**A table of c-axis phonon-limited resistivity at 300 K, transverse speed of sound and longitudinal speed of sound for crystals that contain carbon**

Unnamed-code calculations at the r2SCAN level supplied the c-axis phonon-limited resistivity at 300 K, transverse speed of sound and longitudinal speed of sound of the 11 crystals that contain carbon collected here.

| crystal | c-axis phonon-limited resistivity at 300 K (μΩ cm) | transverse speed of sound (km/s) | longitudinal speed of sound (km/s) |
|---|---|---|---|
| Ti3AlC2 (P6_3/mmc) | 64.5 | 5.71 | 9.116 |
| ZrTiC2 (P4/mmm) | 25.4 | 5.52 | 9.043 |
| Zr2CN (P4/mmm) | 13.2 | 5.18 | 8.477 |
| TiVMoC2 (R3m) | 19.5 | 4.70 | 8.174 |
| NbC (NiAs type) | 20.9 | 4.16 | 7.917 |
| TaNb2CN2 (P-6m2) | 117.7 | 4.45 | 7.587 |
| ZrHfC2 (P4/mmm) | 15.4 | 4.37 | 7.100 |
| Nb2C (CdI2 type) | 20.4 | 3.66 | 6.926 |
| HfTiCN (P3m1) | 23.8 | 3.94 | 6.880 |
| HfNbCN (P3m1) | 18.3 | 3.86 | 6.798 |
| HfTa2C3 (P-3m1) | 21.1 | 4.06 | 6.643 |

Of all the crystals listed, TaNb2CN2 has the highest c-axis phonon-limited resistivity at 300 K (117.7 μΩ cm) and Zr2CN the lowest c-axis phonon-limited resistivity at 300 K (13.2 μΩ cm). There is no obvious trend linking c-axis phonon-limited resistivity at 300 K to transverse speed of sound among these crystals.